In this table you will find 6 crystals that contain nickel. I computed their reflectance at 589 nm, net spin moment per atom and refractive index at 193 nm with PBEsol, running GPAW.

```
crystal           reflectance at 589 nm (%)  net moment per atom (μB)  refractive index at 193 nm
MnNi6Sn (P4/mmm)                      65.26                     0.568                        1.37
Ni6PtSn (P4/mmm)                      66.39                     0.239                        1.43
CoNi7 (Fm-3m)                         66.09                     0.749                        1.04
Ti2FeNiO6 (R3)                        27.49                     0.600                        1.68
TiNiO3 (R-3)                          30.02                     0.400                        1.50
Hf2FeNiO6 (R3)                        14.20                     0.600                        2.22
```

At one end of the range in refractive index at 193 nm stands Hf2FeNiO6 with 2.22, at the other CoNi7 with 1.04. As a rough rule, the higher the reflectance at 589 nm, the lower the refractive index at 193 nm, with some exceptions. Compare Ni6PtSn and MnNi6Sn. The reflectance at 589 nm is 66.39 % for Ni6PtSn and 65.26 % for MnNi6Sn, the refractive index at 193 nm 1.43 and 1.37. Here the crystal with the higher reflectance at 589 nm has the higher refractive index at 193 nm, contrary to the trend. If I average the refractive index at 193 nm over the 3 crystals that contain oxygen, I get 1.80. For the rest the mean is 1.28.